**Density, volume per atom and formation energy of crystals of space group I4mm**

The table lists the density, volume per atom and formation energy of 14 crystals of space group I4mm, calculated with PBE in VASP. Unlike the other columns, the mean atomic mass is fixed by the formula alone.

| crystal | mean atomic mass (u) | density (g/cm³) | volume per atom (Å³) | formation energy (eV/atom) |
|---|---|---|---|---|
| Sn2Pb3Te3Se2 | 140 | 7.117 | 32.657 | −0.397 |
| TaVS5 | 56 | 2.919 | 31.873 | −0.424 |
| Sn5Te2SeS2 | 99 | 5.555 | 29.651 | −0.317 |
| Na4MgTe2BrCl | 54 | 3.279 | 27.392 | −1.143 |
| HfFeCu6Sb4 | 92 | 8.598 | 17.746 | 0.049 |
| YCu2SiGe | 63 | 6.390 | 16.460 | −0.550 |
| CeNi2SiGe | 72 | 7.372 | 16.137 | −0.735 |
| TaNbWSi6 | 70 | 8.033 | 14.384 | −0.405 |
| TiCu4W3 | 107 | 12.331 | 14.369 | 0.250 |
| Sr3FeWO7 | 51 | 6.104 | 13.931 | −2.387 |
| AlCuPtRu2 | 98 | 11.791 | 13.738 | −0.117 |
| LaScAlN3 | 42 | 5.195 | 13.471 | −1.147 |
| Sr3VMoO7 | 43 | 5.456 | 13.233 | −2.632 |
| SrTiCuO4 | 38 | 5.188 | 12.027 | −2.039 |

TiCu4W3 has the highest formation energy in the table, 0.250 eV/atom, and Sr3VMoO7 has the lowest formation energy, −2.632 eV/atom. There is a tendency for the formation energy to be higher when the mean atomic mass is higher. Sn2Pb3Te3Se2 and HfFeCu6Sb4 go against this tendency. Sn2Pb3Te3Se2 has the higher mean atomic mass (140 u against 92 u), yet its formation energy is lower: −0.397 eV/atom against 0.049 eV/atom. The 3 crystals that contain strontium have a mean formation energy of −2.353 eV/atom, the others a mean of −0.449 eV/atom.